Computed values of maximum shift of a host atom, outward shift of the neighbours and defect formation energy for point defects in crystals that contain tellurium

The maximum shift of a host atom, outward shift of the neighbours and defect formation energy of 18 point defects in crystals that contain tellurium were obtained from PET-OMAD-S calculations run in UPET 0.3.1, and the results are tabulated here.

```
crystal	crystal structure	defect	max. shift of a host atom (Å)	mean outward shift of neighbours (Å)	defect formation energy (eV)
ZnHg2Te3	Cm	Hg vacancy (site 4 of 4), cell of 23 atoms	0.4	-0.303	1.475
In2GeTe4	–	In vacancy, sheet, cell of 27 atoms	0.6	-0.229	2.243
Sn3Pb3Te2SeS3	Cm	S vacancy (site 1 of 2), cell of 35 atoms	0.3	-0.110	1.830
Ga2GeTe4	–	Ga vacancy (site 1 of 2), sheet, cell of 27 atoms	0.5	-0.091	1.263
Ti5Te4	I4/m	Ti-on-Te antisite, cell of 27 atoms	0.2	-0.080	4.383
WTe2	–	W vacancy, sheet, cell of 35 atoms	0.3	-0.060	1.911
SnPbTeS	R3m	S vacancy, cell of 27 atoms	0.1	-0.053	1.835
Sb2TeSe2	–	Te-on-Sb antisite (next to 3 Se and 3 Te), sheet, cell of 35 atoms	0.0	-0.039	0.826
Pb2TeSe	P4mm	Pb vacancy (next to 2 Se and 4 Te), cell of 31 atoms	0.2	-0.016	1.557
La2SbTe3	P4/nmm	Sb-on-Te antisite (site 2 of 3), cell of 24 atoms	0.1	-0.015	1.023
TaNbTe8	P422	Ta-on-Nb antisite, cell of 40 atoms	0.0	-0.004	0.395
CdPb5Te6	C2/m	Te-on-Pb antisite (site 2 of 3), cell of 24 atoms	0.6	0.017	1.256
GeSb2Te3Se	R3m	Te-on-Sb antisite (site 2 of 2), cell of 28 atoms	0.1	0.034	0.037
Sn2PbTe2Se	P3m1	Pb-on-Sn antisite (next to 6 Te), cell of 24 atoms	0.1	0.048	-0.126
CdSn2Te3	P-3m1	Sn-on-Cd antisite, cell of 24 atoms	0.1	0.066	0.002
Ge2TeS	Cm	Te-on-S antisite (site 1 of 2), cell of 32 atoms	0.2	0.197	0.448
PtTe	R-3m	Te-on-Pt antisite, +1% biaxial strain in the (0001) plane, cell of 28 atoms	0.4	0.207	-0.183
TiBeTeC	R3m	Be vacancy, cell of 27 atoms	2.2	0.331	0.269
```

Crystals with a higher defect formation energy mostly had a smaller outward shift of the neighbours. The tendency did not hold for the Ti-on-Te antisite in Ti5Te4 and the Hg vacancy in ZnHg2Te3. The Ti-on-Te antisite in Ti5Te4 had a defect formation energy of 4.383 eV and an outward shift of the neighbours of -0.080 Å, while the Hg vacancy in ZnHg2Te3 had 1.475 eV and -0.303 Å, so the higher defect formation energy came with the larger outward shift of the neighbours. No crystal in the table had an outward shift of the neighbours above that of the Be vacancy in TiBeTeC, which was 0.331 Å, or below that of the Hg vacancy in ZnHg2Te3, which was -0.303 Å. All defects were taken as neutral, with energies referred to atoms exchanged with the pure elements.